For 15 crystals with the antifluorite structure, longitudinal speed of sound, lattice parameter a, elastic constant C12 and Debye temperature were calculated with r2SCAN using VASP. The results are tabulated below.

\begin{tabular}{lrrrr}
\hline
crystal & longitudinal speed of sound (km/s) & a (Å) & C12 (GPa) & elastic Debye temperature (K) \\
\hline
Al2Cu & 6.80 & 5.73 & 70.3 & 518 \\
Al2Ru & 6.13 & 5.82 & 106.6 & 386 \\
Al2Pd & 5.77 & 5.90 & 99.8 & 354 \\
Al2Pt & 5.02 & 5.90 & 118.4 & 307 \\
Al2Au & 4.84 & 6.00 & 97.9 & 310 \\
Mg2Cu & 4.67 & 6.23 & 33.8 & 258 \\
Mg2Pd & 4.63 & 6.26 & 43.3 & 273 \\
Cu2Ge & 4.41 & 5.62 & 103.6 & 248 \\
Cd2C & 4.35 & 5.85 & 49.1 & 290 \\
Sr2Si & 4.34 & 7.63 & 11.4 & 252 \\
Cu2Se & 3.75 & 5.78 & 90.6 & 115 \\
In2Pt & 3.73 & 6.41 & 88.8 & 204 \\
K2Se & 3.57 & 7.68 & 11.3 & 192 \\
Ba2Si & 3.16 & 8.03 & 8.6 & 166 \\
Rb2Se & 2.76 & 8.05 & 10.1 & 137 \\
\hline
\end{tabular}

A higher Debye temperature generally goes with a higher longitudinal speed of sound in this set. Against this tendency, Cd2C has a higher Debye temperature than Mg2Cu (290 K against 258 K) and still a lower longitudinal speed of sound (4.35 km/s against 4.67 km/s).